## Calculated lattice parameter b and band gap of crystals of space group Pmn2_1 that contain arsenic

The table lists the lattice parameter b and band gap of 6 crystals of space group Pmn2_1 that contain arsenic, calculated with rev-vdW-DF2 in CP2K 2026.2.

```
crystal,b (Å),band gap (eV)
InPt2As,6.35,0.000
RuAsP,6.11,0.340
Ga2AsBr,6.12,0.712
Ga2AsP,7.97,0.616
In2AsP,8.61,0.000
Al2AsP,7.95,1.470
```

No clear relation between the lattice parameter b and the band gap is apparent in this table. With lattice parameter b values of 7.97 Å and 7.95 Å, Ga2AsP and Al2AsP are nearly identical in this respect, yet their band gap values, 0.616 eV and 1.470 eV, differ clearly. In the series Al2AsP 1.470 eV, Ga2AsP 0.616 eV, In2AsP 0.000 eV, one element is replaced by the next member down its group, and the band gap decreases at each step.